**Crystals of three elements: basal-plane product of resistivity and mean free path, elastic constant C44, longitudinal speed of sound and c-axis Drude plasma energy**

For 6 crystals of three elements, the table gives the basal-plane product of resistivity and mean free path, elastic constant C44, longitudinal speed of sound and c-axis Drude plasma energy as calculated with PBEsol in VASP.

```
crystal	structure	basal-plane product of resistivity and mean free path (×10⁻¹⁶ Ω m²)	C44 (GPa)	longitudinal speed of sound (km/s)	c-axis Drude plasma energy (eV)
InCu2Ag	P-3m1	7.90	43	3.9	7.793
Hf2CO	P-3m1	28.54	100	5.5	4.500
TiCrN	P3m1	12.15	91	8.3	3.994
SrGa2Au3	P6/mmm	16.84	34	3.4	7.340
BaMgAl3	I-4m2	19.05	46	5.4	2.931
Hf2GaC	R-3m	12.73	91	4.9	2.785
```

Where the longitudinal speed of sound is higher, the elastic constant C44 tends to be higher too. The tendency fails for TiCrN against Hf2CO: the longitudinal speed of sound of TiCrN is higher (8.3 km/s versus 5.5 km/s), and still its elastic constant C44 is lower (91 GPa versus 100 GPa).